For 12 crystals of space group R3 that contain sulfur, the elastic constant C44 and elastic constant C12 were calculated with UPET at the PET-OMat-S level. The results are given in the table.

```
crystal    C44 (GPa)  C12 (GPa)
Ni3SO6            67        127
NbCr2AlS6         52         43
Mg2ZrHfS6         29         59
TiNiBi2S6         25         56
Mg2ZrVS6          25         56
Mg2ZrSnS6         24         59
MgTiBi2S6         23         48
MgTiIn2S6         20         61
MgTiSb2S6         17         37
NbMn2AlS6         16         62
Pd4Se3S5          12         77
Mg2NbAlS6         10         44
```

From the values obtained, no clear connection between the elastic constant C12 and the elastic constant C44 is found. Of all entries, Ni3SO6 has the highest elastic constant C12 and MgTiSb2S6 the lowest, with 127 GPa and 37 GPa respectively. When the crystals are divided according to whether they contain magnesium, mean elastic constants C12 of 52 GPa (for the 7 that do) and 73 GPa (for the others) are found.